Crystals that contain tin: calculated density, band gap, Poisson's ratio and volume per atom

In this example we consider 14 crystals that contain tin. For each of them the density, band gap, Poisson's ratio and volume per atom were calculated at the rVV10 level using the unnamed plane-wave code, and the results are collected in the following table.

| crystal | structure | density (g/cm³) | band gap (eV) | Poisson's ratio | volume per atom (Å³) |
|---|---|---|---|---|---|
| GeSn3I8 | R-3m | 4.94 | 1.55 | 0.3188 | 40.48 |
| Ge7SnTe4 | Cm | 5.21 | 0.00 | 0.2908 | 30.21 |
| SnCl2 | CdI2 type | 3.52 | 1.89 | 0.3177 | 29.86 |
| Sn4TeS7 | Fmm2 | 4.11 | 0.00 | 0.3154 | 27.82 |
| Sn3Se3S | P2_1/m | 5.38 | 0.00 | 0.3131 | 27.55 |
| Sn4Se7S | P3m1 | 5.51 | 0.25 | 0.2887 | 26.60 |
| SnS2 | P4_2/nmc | 3.85 | 0.59 | 0.3044 | 26.30 |
| Ge7SnSe8 | Cm | 5.12 | 0.79 | 0.2806 | 25.53 |
| Sn4SeS7 | P3m1 | 4.48 | 0.88 | 0.2638 | 24.04 |
| PtSnSe2S2 | C2/m | 6.23 | 0.19 | 0.2633 | 23.80 |
| TiSn2Se2S4 | C2/m | 4.48 | 0.00 | 0.2813 | 23.54 |
| Cu2SnCl6 | R-3 | 3.62 | 0.23 | 0.3050 | 23.38 |
| Nb3SnS8 | P-3m1 | 4.18 | 0.00 | 0.2227 | 21.65 |
| SnO | Pmn2_1 | 5.68 | 1.44 | 0.2564 | 19.70 |

When we compare volume per atom and Poisson's ratio, we find that the two tend to rise together: a larger volume per atom mostly goes with a higher Poisson's ratio. The tendency does not hold for every pair. Compare Ge7SnSe8 and Cu2SnCl6: Ge7SnSe8 has the larger volume per atom (25.53 Å³ against 23.38 Å³), while its Poisson's ratio is lower (0.2806 against 0.3050). Ge7SnTe4 and Sn3Se3S likewise do not follow the pattern. Of the two, Ge7SnTe4 has the larger volume per atom (30.21 Å³, compared with 27.55 Å³ for Sn3Se3S). Its Poisson's ratio, however, is lower, with 0.2908 for Ge7SnTe4 and 0.3131 for Sn3Se3S. The Poisson's ratio ranges from 0.2227 for Nb3SnS8 to 0.3188 for GeSn3I8.